## Results for crystals of space group Amm2: Debye temperature, volume per atom and maximum zone-centre phonon frequency without LO shift

In the table, calculated values of the Debye temperature, volume per atom and maximum zone-centre phonon frequency without LO shift are given for 14 crystals of space group Amm2. The calculations were performed with SevenNet at the SevenNet-l3i5 level.

| crystal | elastic Debye temperature (K) | volume per atom (Å³) | max. phonon at Γ, no LO shift (cm⁻¹) |
|---|---|---|---|
| Ba2AlAs | 181.94 | 34.78 | 210.14 |
| In3AuAs3P | 200.06 | 27.63 | 286.28 |
| Sr4InAuN2 | 208.08 | 25.42 | 341.78 |
| NiPd5Ge3 | 235.03 | 14.96 | 241.45 |
| Y2V2AlSb | 324.52 | 22.02 | 323.77 |
| TiTaAl4 | 349.56 | 16.14 | 346.79 |
| CaTaNb2O6 | 357.55 | 12.87 | 644.22 |
| ZrTa3Si8 | 372.63 | 15.48 | 384.47 |
| ZrHf3Si8 | 409.15 | 16.52 | 410.65 |
| KSn2BiO6 | 427.82 | 14.14 | 709.29 |
| Sr2ScTaO6 | 462.96 | 13.72 | 768.62 |
| Sr2HfTiO6 | 485.94 | 13.45 | 740.50 |
| MgTiGeO5 | 599.25 | 11.41 | 763.45 |
| B4AsP3 | 613.78 | 12.32 | 681.25 |

The extremes of the Debye temperature are given by B4AsP3 with 613.78 K at the upper end and by Ba2AlAs with 181.94 K at the lower end. Where the maximum zone-centre phonon frequency without LO shift is higher, the Debye temperature is mostly higher too.

A departure from this tendency is seen for Sr2ScTaO6 and B4AsP3. Although the maximum zone-centre phonon frequency without LO shift of Sr2ScTaO6 (768.62 cm⁻¹) is higher than that of B4AsP3 (681.25 cm⁻¹), its Debye temperature is lower, at 462.96 K against 613.78 K. The 5 crystals that contain oxygen have a mean Debye temperature of 466.70 K, while the mean for the others is 321.64 K.